Computed transverse speed of sound, elastic constant C44 and mean nearest-neighbour distance for crystals with the fcc structure

This table collects calculated transverse speed of sound, elastic constant C44 and mean nearest-neighbour distance for 13 crystals with the fcc structure, obtained with PET-OMAD-S in UPET.

```
crystal  transverse speed of sound (km/s)  C44 (GPa)  mean nearest-neighbour distance (Å)
Al                                   3.67         43                                 2.84
Pb                                   0.84         13                                 3.49
La                                   0.49          1                                 3.63
Pt                                   1.35         54                                 2.77
Ir                                   3.38        293                                 2.71
Au                                   0.95         23                                 2.88
Rh                                   3.75        201                                 2.67
Fe                                   4.58        243                                 2.41
Sr                                   1.51         12                                 4.19
Ca                                   2.25         15                                 3.85
Ru                                   4.04        237                                 2.66
Tc                                   2.92        134                                 2.71
Hf                                   1.48         57                                 3.13
```

Of all entries, Ir has the highest elastic constant C44 (293 GPa) and La the lowest elastic constant C44 (1 GPa). Most crystals with a higher elastic constant C44 show a smaller mean nearest-neighbour distance. Ir and Ru are one exception to this tendency: Ir has the higher elastic constant C44 (293 GPa against 237 GPa), yet its mean nearest-neighbour distance is larger (2.71 Å against 2.66 Å).